**Maximum atomic spin moments of crystals of two elements**

This entry lists 11 crystals of two elements together with their maximum atomic spin moments, which I obtained from LDA calculations in VASP 6.6.1. Before these calculations I relaxed the structures with r2SCAN. The mean atomic mass is not a result of the calculations. It follows directly from the formula.

```
crystal	structure	mean atomic mass (u)	max. spin moment of an atom (μB)
Fe7Ni2	P-31m	56.5	2.453
HfFe3	R-3m	86.5	1.993
Ti3Cu4	I4/mmm	56.8	0.201
Co7Ni2	P-31m	58.9	1.625
Ni2Rh7	P-31m	93.1	0.000
MnNi3	Cu3Au type	57.8	2.936
VO2	Pnma	27.6	0.980
AlCo2	P-3m1	48.3	1.573
HfCo3	R-3m	88.8	1.074
InNi3	P6_3/mmc	72.7	0.132
V2O3	R-3c	30.0	1.042
```

There is no clear tendency linking the mean atomic mass to the maximum atomic spin moment among these crystals. MnNi3 has the largest maximum atomic spin moment in the table, 2.936 μB, and Ni2Rh7 the smallest, 0.000 μB.